**Crystals of space group P-6m2, calculated mean nearest-neighbour distance, density and longitudinal speed of sound**

The table lists 10 crystals of space group P-6m2 with their mean nearest-neighbour distance, density and longitudinal speed of sound, calculated with PET-OMat-S in UPET 0.3.1. The column of mean atomic mass was obtained from the formula alone.

```
crystal    mean nearest-neighbour distance (Å)  mean atomic mass (u)  density (g/cm³)  longitudinal speed of sound (km/s)
BaAl9FeNi                                 2.53                 41.23             3.76                               6.447
CrMo3N4                                   2.11                 49.48             8.55                               8.186
TaV2N3                                    2.11                 54.14             9.51                               8.271
NbMoN2                                    2.18                 54.22             8.60                               8.203
Al2CuAg                                   2.64                 56.34             6.14                               4.910
Fe3Ge2                                    2.39                 62.56             7.59                               5.329
Cr6GeSn                                   2.48                 62.91             7.87                               5.800
CoCu2Ag                                   2.56                 73.47             9.20                               4.531
ZnPd4Pb                                   2.66                116.38            11.51                               3.657
MgTaHg6                                   3.00                176.10            13.56                               2.512
```

Crystals with a higher longitudinal speed of sound mostly have a smaller mean nearest-neighbour distance. BaAl9FeNi and Fe3Ge2 run against this. BaAl9FeNi has the higher longitudinal speed of sound (6.447 km/s against 5.329 km/s), but its mean nearest-neighbour distance, 2.53 Å, is larger than the 2.39 Å of Fe3Ge2. Averaged over the 3 crystals that contain nitrogen, the longitudinal speed of sound is 8.220 km/s. Over the remaining crystals it is 4.741 km/s.